I ran PET-OMat-S calculations in UPET for 20 crystals of space group R3m, and the table gives the elastic constant C13 and elastic constant C11 that came out of them.

| crystal | C13 (GPa) | C11 (GPa) |
|---|---|---|
| Ta3AlNi8 | 144.41 | 336 |
| Li3Nb2Ir3B | 117.36 | 299 |
| LiFe3Co3Ge4 | 68.05 | 252 |
| Ta4W3 | 162.31 | 240 |
| Co2PdRuSi8 | 121.81 | 193 |
| CoCu4AgSn2 | 76.35 | 164 |
| Si8GeC | 45.87 | 158 |
| Mn2NiAuAs2 | 82.68 | 123 |
| Ga8SbAs2P5 | 30.67 | 121 |
| Zn5SeS4 | 36.64 | 113 |
| Al2SbP | 33.26 | 105 |
| In2Au2SnSb | 53.45 | 74 |
| Zn3Hg5Se7S | 31.36 | 73 |
| Sn4Se3S5 | 15.38 | 72 |
| AlIn3BiAs3 | 29.46 | 70 |
| CdSiAs2 | 31.52 | 66 |
| Al3AsSe3 | 24.17 | 60 |
| CdTe | 20.47 | 52 |
| EuCdTeS | 30.22 | 44 |
| CuAgBr2 | 28.91 | 42 |

I find the highest elastic constant C11 for Ta3AlNi8, 336 GPa, and the lowest for CuAgBr2, 42 GPa. A higher elastic constant C11 usually goes with a higher elastic constant C13 here. Sn4Se3S5 and EuCdTeS go against this: with 72 GPa against 44 GPa, Sn4Se3S5 has the higher elastic constant C11, while its elastic constant C13 (15.38 GPa) is lower than that of EuCdTeS (30.22 GPa). Comparing Ga8SbAs2P5 with In2Au2SnSb gives another exception. With 121 GPa against 74 GPa, the elastic constant C11 of Ga8SbAs2P5 is higher, whereas its elastic constant C13 is lower: 30.67 GPa against 53.45 GPa. The mean elastic constant C11 is 54 GPa for the 3 crystals that contain cadmium and 147 GPa for all other crystals here.